The table lists the outward shift of the neighbours and defect formation energy of 12 point defects in crystals that contain indium, which we calculate with PBEsol in GPAW 26.7.0.

\begin{tabular}{lrrrr}
\hline
crystal & crystal structure & defect & mean outward shift of neighbours (Å) & defect formation energy (eV) \\
\hline
GaInAs2 & R3m & Ga-on-In antisite, cell of 28 atoms & -0.1 & -0.28 \\
Ga5InAs6 & P31m & In-on-Ga antisite (site 2 of 2), cell of 36 atoms & 0.1 & 0.39 \\
GaInPt & half-Heusler & Pt-on-In antisite, cell of 24 atoms & 0.0 & 0.56 \\
InCuSe2 & I-42d & Cu-on-In antisite, cell of 32 atoms & -0.2 & 1.13 \\
InAs & wurtzite & As-on-In antisite, cell of 36 atoms & 0.0 & 1.16 \\
KGa2In2 & I4/mmm & K-on-In antisite, cell of 25 atoms & 0.2 & 1.18 \\
Li2InAg & F-43m & Ag vacancy, cell of 31 atoms & -0.1 & 1.24 \\
GaInAu & half-Heusler & In vacancy, cell of 23 atoms & -0.1 & 1.28 \\
Y3InP4 & Pm-3m & P vacancy (next to 2 In and 4 Y), cell of 31 atoms & 0.1 & 1.62 \\
ScAlIn2N4 & Cmmm & In-on-Al antisite, cell of 32 atoms & 0.1 & 2.35 \\
AlInAsP & Cc & Al-on-As antisite, cell of 32 atoms & 0.1 & 3.11 \\
AlGa4InAs6 & P3m1 & As vacancy (site 1 of 6), cell of 35 atoms & -0.3 & 3.11 \\
\hline
\end{tabular}

The 3 crystals that contain aluminium have a mean defect formation energy of 2.86 eV, and the others have one of 0.92 eV. For these crystals, knowing the outward shift of the neighbours tells us little about the defect formation energy.

The defect energies refer to neutral defects, with atoms exchanged with the pure elements.